### Calculated mean nearest-neighbour distance, electronic permittivity and band gap of crystals of space group R-3m that contain sulfur

You'll find 6 crystals of space group R-3m that contain sulfur listed below together with their mean nearest-neighbour distance, electronic permittivity and band gap, each calculated with PBE using the unnamed plane-wave code.

```
crystal     mean nearest-neighbour distance (Å)  electronic relative permittivity  band gap (eV)
LiBiS2                                   2.7692                              9.58          1.413
KSbS2                                    2.9059                              8.33          0.964
NaBiS2                                   2.8790                              8.33          1.449
Mg2AlIn3S8                               2.5015                              6.13          1.662
Mg2Al3InS8                               2.4604                              5.80          1.807
KYS2                                     2.8804                              4.77          2.359
```

Of all the crystals here, KYS2 has the largest band gap (2.359 eV) and KSbS2 the smallest (0.964 eV). In most cases a larger band gap goes with a lower electronic permittivity, although there are exceptions. Take LiBiS2 and KSbS2, which do not fit: the band gap of LiBiS2 is larger (1.413 eV, against 0.964 eV for KSbS2), whilst its electronic permittivity is higher (9.58, against 8.33).

Bear in mind that PBE generally gives band gaps smaller than those measured.